Below, 15 films that contain yttrium with their ionisation energy, minimum direct gap and electron affinity, each value calculated at the HSE06@PBE level in GPAW. Geometries come from an earlier relaxation with PBE.

```
crystal          crystal structure                    film  ionisation energy (eV)  minimum direct gap (eV)  electron affinity (eV)
KYF4(11-20)                      –   8 Å, K at the surface                   9.427                     8.46                    0.98
LaLu2YO6(11-20)                  –   8 Å, Y at the surface                   5.723                     4.43                    1.54
YAlO3(11-20)                  R-3c                  10.6 Å                   7.740                     5.67                    2.10
Y2Se2S(11-20)                P-6m2                   8.8 Å                   4.628                     1.88                    2.79
Y2Al2SO5(11-20)                  –  11 Å, S at the surface                   8.227                     4.61                    3.66
YN(001)                  rock salt                   4.9 Å                   3.661                     1.81                    1.85
YZnAsO(100)                 P4/nmm                   4.0 Å                   4.712                     1.73                    2.98
NaYO2(11-20)                  R-3m                   3.4 Å                   5.574                     4.05                    1.52
YInN2(100)                  P4/nmm                   6.9 Å                   4.572                     1.11                    3.46
YAlGaN3(100)                  P2_1                  15.3 Å                   4.611                     3.05                    1.56
Y2Te2O(11-20)                P-6m2                   4.0 Å                   4.664                     1.80                    2.99
Y2HfO5(001)                   Cmcm                  10.9 Å                   5.626                     4.69                    1.09
Y2O3(0001)                    R-3c                  10.1 Å                   4.769                     3.93                    0.99
KYS2(11-20)                   R-3m                   8.1 Å                   5.401                     3.68                    1.72
LaYO3(11-20)                  P3m1                   9.5 Å                   5.271                     4.42                    1.10
```

The ionisation energy of KYF4(11-20) is the highest in the set (9.427 eV), and that of YN(001) is the lowest (3.661 eV). Ionisation energy tends to follow minimum direct gap: the entries with a larger minimum direct gap mostly show a higher ionisation energy. YAlGaN3(100) and YZnAsO(100) do not fit the tendency. The minimum direct gap of YAlGaN3(100) is larger (3.05 eV against 1.73 eV), while its ionisation energy is lower (4.611 eV against 4.712 eV).